### Data brief on crystals of three elements: band gap, effective electron mass and effective hole mass

I ran r2SCAN+rVV10 calculations in VASP on 10 crystals of three elements, and the table below collects their band gap, effective electron mass and effective hole mass. The crystal structures were relaxed beforehand with PBEsol. Unlike the other columns, the mean atomic mass follows from the formula alone.

| crystal | structure | band gap (eV) | electron mass (mₑ) | mean atomic mass (u) | hole mass (mₑ) |
|---|---|---|---|---|---|
| AgInTe2 | I-42d | 0.52 | 0.1 | 119 | 0.1 |
| Mg4HgTe5 | R3m | 1.13 | 0.1 | 94 | 0.3 |
| Tl2IBr | P4/mmm | 1.80 | 0.3 | 154 | 0.3 |
| LiTlI2 | P4/mmm | 1.85 | 0.5 | 116 | 0.5 |
| InBN2 | Pmn2_1 | 1.44 | 0.3 | 38 | 0.6 |
| Li8SeS3 | Pm-3m | 3.50 | 0.4 | 19 | 0.7 |
| Si2GeN4 | R3m | 3.08 | 0.4 | 26 | 0.8 |
| TiSi3O8 | Immm | 2.24 | 1.6 | 22 | 1.4 |
| Li4HCl3 | Pm-3m | 5.48 | 0.5 | 17 | 1.6 |
| Ti3GeO8 | Immm | 1.87 | 0.9 | 29 | 1.9 |

As a rule, the effective hole mass is larger where the effective electron mass is larger, with some exceptions. LiTlI2 and Li8SeS3 do not fit the tendency. With 0.5 mₑ against 0.4 mₑ, LiTlI2 has the larger effective electron mass, while its effective hole mass of 0.5 mₑ is smaller than the 0.7 mₑ of Li8SeS3. Of all entries, Ti3GeO8 shows the largest effective hole mass, 1.9 mₑ. At the other end is AgInTe2, with 0.1 mₑ.